## Computed defect formation energy and gap between filled and empty levels for point defects in crystals that contain tin

The defect formation energy and gap between filled and empty levels given here for 10 point defects in crystals that contain tin are results of PBE calculations run in GPAW.

```
crystal,crystal structure,defect,defect formation energy (eV),gap between filled and empty levels (eV)
Si8Ge3Sn,P3m1,"Ge-on-Si antisite (site 3 of 8), cell of 36 atoms",-0.024,0.162
Si3Sn,R3,"Si-on-Sn antisite (site 3 of 3), cell of 24 atoms",0.445,0.293
SiGe4SnN8,C2/m,"N vacancy (next to 3 Ge and 1 Sn), cell of 27 atoms",1.617,0.000
Si2Ge4SnPb,I-4,"Pb vacancy, cell of 31 atoms",2.019,0.000
Si5Ge6Sn,Pm,"Ge vacancy (site 1 of 6), cell of 23 atoms",2.904,0.000
MgCdSn2O6,Cm,"O vacancy (site 5 of 6), cell of 29 atoms",3.783,1.041
CdSnO3,C2/m,"Cd vacancy, cell of 29 atoms",4.959,0.000
BaSn2PbO6,Amm2,"Sn vacancy, cell of 29 atoms",6.522,0.252
Cs2SnCl6,Fm-3m,"Sn vacancy, cell of 35 atoms",6.864,0.756
Mg2SiSnN4,I-4,"Si vacancy, cell of 31 atoms",11.318,0.000
```

Crystals that contain silicon, 6 in number, have a mean gap between filled and empty levels of 0.076 eV, while the rest average 0.512 eV. In this set, the gap between filled and empty levels does not follow the defect formation energy in any clear way.